Crystals of space group Cmmm: formation energy and mean nearest-neighbour distance

Below are 10 crystals of space group Cmmm. For each one the table gives the formation energy and mean nearest-neighbour distance, as calculated with LDA in VASP.

| crystal | formation energy (eV/atom) | mean nearest-neighbour distance (Å) |
|---|---|---|
| NbW5 | -0.05 | 2.7182 |
| TaWMo4 | -0.10 | 2.7080 |
| In3Ni2Pd | -0.32 | 2.6136 |
| Ti4Si3Ge | -0.60 | 2.5884 |
| Sc3InN4 | -1.71 | 2.2143 |
| Sc7InN8 | -2.02 | 2.2025 |
| Sc7GaN8 | -2.05 | 2.1925 |
| Sc7AlN8 | -2.19 | 2.1679 |
| Sc7BN8 | -1.79 | 2.1215 |
| VRuO4 | -2.11 | 1.8867 |

There is a general tendency for the mean nearest-neighbour distance to be larger in crystals whose formation energy is higher. Exceptions exist. For Sc7BN8, the formation energy is -1.79 eV/atom and the mean nearest-neighbour distance 2.1215 Å, for Sc7GaN8 they are -2.05 eV/atom and 2.1925 Å, so the formation energy of Sc7BN8 is higher while its mean nearest-neighbour distance is smaller.